Calculated maximum atomic spin moment, gap between filled and empty levels and defect formation energy for point defects in crystals that contain gallium

We ran r2SCAN calculations in VASP for 17 point defects in crystals that contain gallium, and the table gives their maximum atomic spin moment, gap between filled and empty levels and defect formation energy.

```
crystal,crystal structure,defect,max. spin moment of an atom (μB),gap between filled and empty levels (eV),defect formation energy (eV)
Ga2InP3,I-4m2,"In vacancy, cell of 29 atoms",0.112,0.00,4.18
Li3Al2GaO6,C2/m,"Li vacancy (site 1 of 2), cell of 47 atoms",0.113,0.00,5.44
GaBSb2,P-4m2,"B interstitial, cell of 33 atoms",0.145,0.02,1.97
Ga2B3N5,Cm,"N vacancy (site 2 of 5), cell of 29 atoms",0.173,0.53,3.03
Sc3Al4GaN8,Cm,"N vacancy (site 4 of 8), cell of 31 atoms",0.177,0.66,4.86
AlGa2N3,Cm,"N vacancy (site 6 of 6), cell of 35 atoms",0.198,0.31,5.37
GaAlP2,P3m1,"P vacancy (next to 3 Al and 1 Ga), cell of 35 atoms",0.209,0.04,4.44
Al2GaN3,P-3m1,"N interstitial, cell of 25 atoms",0.223,0.00,5.38
Lu3GaO6,R-3,"Ga vacancy (site 2 of 2), cell of 39 atoms",0.251,0.00,9.95
NaGaSe2,I4/mcm,"Ga vacancy, cell of 31 atoms",0.398,0.00,4.65
Mg2Al3GaO8,R-3m,"Al vacancy, cell of 27 atoms",0.475,0.00,12.56
Al3GaO6,R3,"Ga vacancy, cell of 39 atoms",0.561,0.24,9.38
Al3Ga2InN6,Pm,"Al vacancy (site 2 of 3), cell of 23 atoms",0.562,0.26,8.82
Ga3AlN4,P3m1,"Al vacancy, cell of 31 atoms",0.567,0.60,8.98
MgScGaO4,R3m,"Sc vacancy, cell of 27 atoms",0.580,0.00,14.26
Al2Ga2SnO8,C2/m,"Al vacancy, cell of 38 atoms",0.591,0.58,13.17
TaGa2SbO8,Cmmm,"Ga vacancy, cell of 23 atoms",0.709,0.59,10.64
```

- The maximum atomic spin moment ranges from 0.112 μB for the In vacancy in Ga2InP3 up to 0.709 μB for the Ga vacancy in TaGa2SbO8.
- Crystals with a higher defect formation energy mostly have a larger maximum atomic spin moment as well.
- The tendency does not hold for the Li vacancy in Li3Al2GaO6 and the P vacancy in GaAlP2. The defect formation energy of the Li vacancy in Li3Al2GaO6 is higher, at 5.44 eV against 4.44 eV, but its maximum atomic spin moment is smaller: 0.113 μB against 0.209 μB.
- Another case that does not fit is the Ga vacancy in Lu3GaO6 compared with the Al vacancy in Al3Ga2InN6. With 9.95 eV, the Ga vacancy in Lu3GaO6 has a higher defect formation energy than the Al vacancy in Al3Ga2InN6 with 8.82 eV, and still the maximum atomic spin moment of the Ga vacancy in Lu3GaO6 (0.251 μB) is smaller than that of the Al vacancy in Al3Ga2InN6 (0.562 μB).
- A mean maximum atomic spin moment of 0.469 μB holds for the 7 crystals that contain oxygen, compared with 0.276 μB for the others.

Here the defects carry no charge, and their energies refer to exchange of atoms with the pure elements.